This entry collects Drude plasma energy and lattice parameter a of 6 crystals with the Heusler structure that contain silver, each obtained with PBEsol in the unnamed plane-wave code.

| crystal | Drude plasma energy (eV) | a (Å) |
|---|---|---|
| MgScAg2 | 5.38 | 6.655 |
| In2NiAg | 6.72 | 6.497 |
| Al2CuAg | 7.60 | 6.159 |
| CoCuAg2 | 6.15 | 6.058 |
| Al2NiAg | 7.11 | 6.034 |
| Al2CoAg | 6.01 | 6.001 |

The lattice parameter a ranges from 6.001 Å for Al2CoAg to 6.655 Å for MgScAg2. Knowing the lattice parameter a of a crystal here says little about its Drude plasma energy. For the 3 crystals that contain aluminium, the mean lattice parameter a comes to 6.065 Å, while the other crystals give 6.403 Å.